The formation energy and density of states near the Fermi level of crystals that contain silver

This table gives calculated formation energy and density of states near the Fermi level for 11 crystals that contain silver. The method is PBEsol, and the program is GPAW. The mean atomic mass is not a calculated result. It follows directly from the formula.

```
crystal    structure  formation energy (eV/atom)  mean atomic mass (u)  DOS within 0.2 eV of the Fermi level (states/eV per atom)
Cu3Ag3Sn2       Amm2                      0.0234                    94                                                       0.27
Ag3Sn           Pmmn                     −0.0510                   111                                                       0.26
Ag3AuSn4        P2/m                     −0.0692                   124                                                       0.36
Cu2AgPt       P4/mmm                     −0.0543                   108                                                       0.29
AlGaAg          R-3m                     −0.0177                    68                                                       0.31
InAg3O2         R-3m                     −0.1644                    78                                                       0.15
AgPt            P3m1                      0.0005                   151                                                       0.71
LiAg2           P2/m                     −0.1355                    74                                                       0.27
BaNiAgP2       I-4m2                     −0.4979                    73                                                       0.63
Al3InAg2        Fmm2                      0.0121                    69                                                       0.38
In2Cu3Ag        Amm2                      0.0357                    88                                                       0.25
```

In this table, the density of states near the Fermi level and the formation energy show no clear relation. The density of states near the Fermi level ranges from 0.15 states/eV per atom for InAg3O2 to 0.71 states/eV per atom for AgPt.